We calculated work function and mean nearest-neighbour distance for 10 films that contain tantalum with PBEsol, using the unnamed plane-wave code, and put the results in the table below.

```
crystal             crystal structure                     film  work function (eV)  mean nearest-neighbour distance (Å)
Ta8Au(110)                     I4/mmm                   20.4 Å               4.893                               2.8047
Ta2NbW5(100)                   I4/mmm                    9.0 Å               4.780                               2.6992
TaWSi2As2(010)                      –   8 Å, As at the surface               4.753                               2.6060
TiTaAl2Ag4(110)                     –   8 Å, Ta at the surface               4.553                               2.6681
Ta3CN2(010)                        Cm                    7.4 Å               4.457                               2.1205
Ta18Al19Ge2(10-11)                  –  13 Å, Ge at the surface               3.996                               2.6255
TaVC2(110)                     P4/mmm                   10.8 Å               3.943                               2.0842
Ta3WMo2(101)                   P4/mmm                   12.1 Å               3.942                               2.6977
Hf2Ta3C5(010)                    Immm                    9.0 Å               3.654                               2.1661
Ti3Ta2VC3(11-20)                    –    9 Å, V at the surface               3.475                               2.0434
```

Roughly speaking, crystals with a larger mean nearest-neighbour distance tend to have a larger work function too. One exception is Ta3WMo2(101) against TaWSi2As2(010): Ta3WMo2(101) has the larger mean nearest-neighbour distance (2.6977 Å versus 2.6060 Å), but its work function is smaller, 3.942 eV versus 4.753 eV. Likewise, for Hf2Ta3C5(010) and TaVC2(110) the mean nearest-neighbour distance is larger for Hf2Ta3C5(010) (2.1661 Å vs. 2.0842 Å), while the work function of Hf2Ta3C5(010) is smaller, 3.654 eV against 3.943 eV. Of all the crystals listed, Ta8Au(110) comes out with the largest work function, 4.893 eV, while Ti3Ta2VC3(11-20) has the smallest, 3.475 eV.